Here we have 14 crystals of space group P3m1, and the table gives their elastic constant C13, elastic constant C12 and volume per atom as we calculate them with PBEsol in the unnamed plane-wave code.

```
crystal     C13 (GPa)  C12 (GPa)  volume per atom (Å³)
Ta3NbN2        217.95      128.7                  13.3
Nb2W2CN3       182.99      225.2                  10.4
HfMo2SiC4      150.59      195.6                  12.7
CuAuPd2        133.97      158.6                  14.5
Al5InAsN5      111.30       82.6                  12.8
TiAl2Rh        100.69       67.2                  15.2
MgCdO2          87.58       82.6                  14.0
ZrHf3Al2C2      69.62       68.0                  16.5
Al2InAs2P       38.13       46.3                  23.7
AlInAsP         37.20       48.6                  24.0
AlB2Sb2As       36.77       43.2                  19.6
Al2InBiAs2      35.13       33.5                  27.2
CuAgI2          31.73       31.8                  29.5
HfNbRu2N4       25.76      148.9                  12.2
```

The elastic constant C12 runs from 31.8 GPa for CuAgI2 up to 225.2 GPa for Nb2W2CN3. When the elastic constant C12 goes up, the volume per atom mostly goes down. CuAuPd2 breaks this: its elastic constant C12 is 158.6 GPa against 82.6 GPa for Al5InAsN5, so it has the higher elastic constant C12, yet its volume per atom of 14.5 Å³ is larger than the 12.8 Å³ of Al5InAsN5. Averaging the elastic constant C12 over the 3 crystals that contain niobium gives 167.6 GPa. Over the remaining crystals it gives 78.0 GPa.